Below are calculated values of minimum direct gaps for 11 crystals that contain niobium. The calculations used PBE in CP2K 2026.2. Before these calculations, each structure had been relaxed with PBEsol. The mean atomic mass is given for reference. It follows from the formula alone.

| crystal | mean atomic mass (u) | minimum direct gap (eV) |
|---|---|---|
| ZrNb2Si3O12 (P1) | 31 | 0.84 |
| YNbO4 (I-4m2) | 41 | 2.37 |
| AgNbO3 (P4/mbm) | 50 | 0.87 |
| TaNbO5 (Pm) | 51 | 2.46 |
| TaNb2VO10 (P4mm) | 41 | 0.19 |
| TaNbAl2O8 (Imm2) | 38 | 2.29 |
| Nb2AuBiO6 (Pmm2) | 69 | 0.79 |
| TaNb2VO10 (Pm) | 41 | 1.80 |
| LaNbO4 (P2_1) | 49 | 3.51 |
| Sc2TaNbO8 (Immm) | 41 | 2.39 |
| NaNbO3 (P4mm) | 33 | 2.62 |

Of all entries, LaNbO4 shows the largest minimum direct gap (3.51 eV). The smallest minimum direct gap belongs to TaNb2VO10 (P4mm) (0.19 eV). The mean atomic mass and the minimum direct gap show no clear relation in this table. A similar mean atomic mass does not mean a similar minimum direct gap. AgNbO3 has 50 u and 0.87 eV, while TaNbO5 has 51 u and 2.46 eV.